The table below lists the density, volume per atom and formation energy of 7 crystals of three elements, all calculated with PBEsol+D3(BJ) in GPAW.

| crystal | structure | density (g/cm³) | volume per atom (Å³) | formation energy (eV/atom) |
|---|---|---|---|---|
| AlHO2 | Pnnm | 3.612 | 6.9 | -2.4037 |
| AlGaO3 | R3c | 5.247 | 9.2 | -2.5502 |
| GaInN2 | P3m1 | 6.615 | 13.3 | -0.2722 |
| LiTlC | half-Heusler | 9.182 | 13.5 | 0.7055 |
| GaAlP2 | I-42d | 3.278 | 20.1 | -0.4270 |
| Zn2SeS | P-4m2 | 4.991 | 20.1 | -0.7328 |
| Hg4TeSe3 | P-43m | 8.248 | 29.4 | -0.1340 |

Crystals with a higher formation energy tend to have a higher density as well, though not in every case. The trend does not hold for GaAlP2 and AlGaO3. GaAlP2 has a higher formation energy than AlGaO3 (-0.4270 eV/atom and -2.5502 eV/atom). Its density of 3.278 g/cm³ is still lower than the 5.247 g/cm³ of AlGaO3. Grouping the rows helps here: the crystals that contain aluminium, 3 in all, have a mean density of 4.046 g/cm³, and the others have a mean of 7.259 g/cm³. At the upper end of the density range is LiTlC, with 9.182 g/cm³. At the lower end is GaAlP2, with 3.278 g/cm³.